### Minimum optical phonon frequency and volume per atom of crystals that contain gallium

The 17 crystals that contain gallium in the table come with their minimum optical phonon frequency and volume per atom. These are MACE-MPA-0 results from MACE. Note on the mass column: these values come from the formulas, not from the calculations.

| crystal | mean atomic mass (u) | min. optical phonon at Γ (cm⁻¹) | volume per atom (Å³) |
|---|---|---|---|
| KGaSeO (Pmm2) | 50.9 | 53 | 22.611 |
| AlGa4InSb6 (P3m1) | 95.9 | 27 | 30.791 |
| Sc4AlGaAs6 (P3m1) | 60.5 | 25 | 27.318 |
| HfGa (WC type) | 124.1 | 80 | 19.631 |
| YGaCu2O4 (P-3m1) | 43.7 | 39 | 13.828 |
| AlGa4BN6 (P3m1) | 33.4 | -58 | 10.531 |
| Ga2In2Te3Se (Fmm2) | 103.9 | -53 | 30.516 |
| Al3Ga2SbAs4 (R3m) | 64.2 | 38 | 24.527 |
| NaGaO2 (P6_3/mmc) | 31.2 | -128 | 12.727 |
| GaNi3Hg2 (P4/mmm) | 107.8 | 57 | 14.697 |
| ZnGa2GeO6 (P-6m2) | 37.3 | 66 | 11.360 |
| La3Lu3Ga2O10 (Fmm2) | 68.9 | -166 | 14.241 |
| Y2Ga3N5 (I4/mmm) | 45.7 | -333 | 12.413 |
| Mn3Ga2Co6Si (P-3m1) | 57.2 | 98 | 11.551 |
| GaSnPbH (P3m1) | 99.2 | -45 | 21.784 |
| Ga2InSb3 (C222_1) | 103.3 | 46 | 31.784 |
| GaAlAs2 (P-3m1) | 61.6 | 95 | 19.145 |

Mn3Ga2Co6Si has the highest minimum optical phonon frequency here (98 cm⁻¹). Y2Ga3N5 has the lowest (-333 cm⁻¹). In these crystals, minimum optical phonon frequency and mean atomic mass do not appear to be related in any clear way. A negative frequency in the table below is an imaginary one. Its presence tells us the structure cannot stay in this form.